### How crystals that contain nickel compare in density and formation energy

Calculations with PBEsol in GPAW 26.7.0 supply the density and formation energy of 16 crystals that contain nickel, which the following table sets side by side.

| crystal | density (g/cm³) | formation energy (eV/atom) |
|---|---|---|
| NbV2NiSi4 (Pmm2) | 5.747 | -0.399 |
| ScNi2Ge2 (I4/mmm) | 6.955 | -0.641 |
| NiMoSi (half-Heusler) | 7.120 | -0.014 |
| CoNi3Si2Ge2 (Pm) | 7.309 | -0.480 |
| NiGe (P6/mmm) | 7.901 | -0.282 |
| AlNiCuAg (F-43m) | 8.162 | -0.150 |
| Ni3PtSi3Ge (Pm) | 8.432 | -0.555 |
| NiCuSn2 (Pmma) | 8.565 | -0.198 |
| NiPdSi (P-62m) | 8.649 | -0.682 |
| LaNi4Cu (P-6m2) | 8.668 | -0.255 |
| Fe3Ni (Cu3Au type) | 8.752 | 0.054 |
| MnFe2Ni3 (P4/mmm) | 8.844 | -0.017 |
| HfCoNiSi2 (I-4m2) | 8.865 | -0.800 |
| Ni3Sn4 (C2/m) | 8.868 | -0.299 |
| Y3ScNi4Bi4 (P-43m) | 9.036 | -0.729 |
| NiPdGe (Amm2) | 9.882 | -0.442 |

The formation energy ranges from -0.800 eV/atom for HfCoNiSi2 up to 0.054 eV/atom for Fe3Ni. This set of crystals reveals no clear connection between the formation energy and the density.